Crystals of four elements and their calculated transverse speed of sound, maximum zone-centre phonon frequency without LO shift and longitudinal speed of sound

For 10 crystals of four elements, the transverse speed of sound, maximum zone-centre phonon frequency without LO shift and longitudinal speed of sound were calculated with MACE-MPA-0, using MACE, and are collected in the table that follows. The mean atomic mass requires no calculation of the kind described above, since it is fixed by the formula.

| crystal | structure | mean atomic mass (u) | transverse speed of sound (km/s) | max. phonon at Γ, no LO shift (cm⁻¹) | longitudinal speed of sound (km/s) |
|---|---|---|---|---|---|
| Na3NbH6O7 | R3 | 16.5 | 2.690 | 3187.28 | 4.94 |
| Mg2SiSnO6 | Cc | 29.1 | 3.451 | 925.77 | 6.03 |
| Ga2In2SiO8 | C2/m | 40.4 | 3.329 | 835.12 | 6.43 |
| NbGaPb2O6 | P4/mmm | 67.3 | 2.947 | 672.31 | 5.53 |
| Ta2Cr2CN3 | C2/m | 65.0 | 3.167 | 623.30 | 5.52 |
| Nb2MoCN2 | P-6m2 | 53.6 | 3.592 | 602.13 | 7.54 |
| LiNdSO | P4/nmm | 49.8 | 2.970 | 512.35 | 5.24 |
| Cd2AgCCl | P4/mmm | 76.0 | 1.858 | 475.00 | 3.85 |
| BaLi4Se2I2 | P4/mmm | 64.1 | 1.740 | 374.02 | 3.23 |
| Zn2Pb3SeS4 | R3m | 96.0 | 1.728 | 329.60 | 3.28 |

On the whole, crystals with a higher longitudinal speed of sound also have a higher transverse speed of sound. Consider, as a counterexample, Ga2In2SiO8 and Mg2SiSnO6. The longitudinal speed of sound is 6.43 km/s for Ga2In2SiO8 and 6.03 km/s for Mg2SiSnO6, whereas the transverse speed of sound is 3.329 km/s and 3.451 km/s, so the transverse speed of sound of Ga2In2SiO8 is lower despite its higher longitudinal speed of sound. If we separate the 3 crystals that contain niobium from the rest, we find a mean longitudinal speed of sound of 6.00 km/s for them and of 4.80 km/s for the others.